**Band gap and ionisation energy: calculated values for films with (100) faces**

Below are the band gap and ionisation energy of 12 films with (100) faces. Each value was computed with PBEsol in VASP. Structural relaxation preceded the calculations and was done with PBE.

<table>
<tr><th>crystal</th><th>crystal structure</th><th>film</th><th>band gap (eV)</th><th>ionisation energy (eV)</th></tr>
<tr><td>La4Se3N2(100)</td><td>Pnnm</td><td>14.4 Å</td><td>0.58</td><td>3.29</td></tr>
<tr><td>TiBrCl(100)</td><td>P4/nmm</td><td>11.5 Å</td><td>0.39</td><td>4.37</td></tr>
<tr><td>Pb3TeSe2(100)</td><td>Immm</td><td>12.8 Å</td><td>0.97</td><td>4.65</td></tr>
<tr><td>TaIrSi2(100)</td><td>Pmn2_1</td><td>4.1 Å</td><td>0.18</td><td>4.84</td></tr>
<tr><td>GaInTeSe(100)</td><td>C2</td><td>12.7 Å</td><td>0.76</td><td>5.12</td></tr>
<tr><td>Zn3Te2S(100)</td><td>I-4m2</td><td>6.3 Å</td><td>1.34</td><td>5.25</td></tr>
<tr><td>Al3AsN2(100)</td><td>Imm2</td><td>6.6 Å</td><td>1.75</td><td>5.36</td></tr>
<tr><td>Ta2O5(100)</td><td>Cmmm</td><td>9.7 Å</td><td>2.18</td><td>6.17</td></tr>
<tr><td>LaVO4(100)</td><td>I4_1/amd</td><td>3.8 Å</td><td>3.39</td><td>6.84</td></tr>
<tr><td>TiSiO4(100)</td><td>Cmmm</td><td>12.6 Å</td><td>1.31</td><td>7.60</td></tr>
<tr><td>BiF3(100)</td><td>Pnma</td><td>9.8 Å</td><td>4.39</td><td>7.71</td></tr>
<tr><td>HfO2(100)</td><td>rutile</td><td>12.1 Å</td><td>3.90</td><td>7.73</td></tr>
</table>

The ionisation energy is highest for HfO2(100) (7.73 eV) and lowest for La4Se3N2(100) (3.29 eV). Crystals with a higher ionisation energy tend to have a larger band gap. The tendency does not hold for TaIrSi2(100) and La4Se3N2(100). The ionisation energy of TaIrSi2(100), 4.84 eV, is higher than that of La4Se3N2(100), 3.29 eV, but its band gap, 0.18 eV, is smaller than the 0.58 eV of La4Se3N2(100). The 4 crystals that contain oxygen have a mean ionisation energy of 7.08 eV. For the others the mean is 5.07 eV.